## Calculated formation energy and mean nearest-neighbour distance for crystals that contain selenium

For 12 crystals that contain selenium, the formation energy and mean nearest-neighbour distance were calculated with PET-MAD-S 1.6 using UPET, and the results are given below. The column for mean atomic mass follows from the formula of each crystal and does not depend on the calculations.

<table>
<tr><th>crystal</th><th>structure</th><th>formation energy (eV/atom)</th><th>mean atomic mass (u)</th><th>mean nearest-neighbour distance (Å)</th></tr>
<tr><td>In2Cu2Te2SeS</td><td>P1</td><td>−0.47</td><td>90.4</td><td>2.44</td></tr>
<tr><td>CsKSe3</td><td>Cmc2_1</td><td>−0.99</td><td>81.8</td><td>2.82</td></tr>
<tr><td>Y2Nb2SeSN4</td><td>P-6m2</td><td>−1.60</td><td>53.1</td><td>2.21</td></tr>
<tr><td>PdSe</td><td>NiAs type</td><td>−0.30</td><td>92.7</td><td>2.65</td></tr>
<tr><td>Zn6TeSe2S3</td><td>P3m1</td><td>−0.86</td><td>64.5</td><td>2.39</td></tr>
<tr><td>ZnCd3Te2Se2</td><td>Fmm2</td><td>−0.67</td><td>102.0</td><td>2.60</td></tr>
<tr><td>TeSe</td><td>I4/mmm</td><td>0.11</td><td>103.3</td><td>2.94</td></tr>
<tr><td>Ge2Pb2TeSe2S</td><td>P4/mmm</td><td>−0.27</td><td>109.7</td><td>2.91</td></tr>
<tr><td>Be4HgSe4S</td><td>Imm2</td><td>−0.79</td><td>58.5</td><td>2.26</td></tr>
<tr><td>ZnGaCuSe3</td><td>Cm</td><td>−0.66</td><td>72.6</td><td>2.40</td></tr>
<tr><td>MgCd7Se2S6</td><td>P3m1</td><td>−0.91</td><td>72.6</td><td>2.54</td></tr>
<tr><td>Cd2PbSe3</td><td>P-3m1</td><td>−0.66</td><td>111.5</td><td>2.89</td></tr>
</table>

Crystals with a higher mean atomic mass mostly have a larger mean nearest-neighbour distance as well. The tendency does not hold for ZnCd3Te2Se2 and CsKSe3. Although the mean atomic mass of ZnCd3Te2Se2 is higher (102.0 u against 81.8 u), its mean nearest-neighbour distance is smaller (2.60 Å against 2.82 Å). The mean nearest-neighbour distance ranges from 2.21 Å for Y2Nb2SeSN4 to 2.94 Å for TeSe.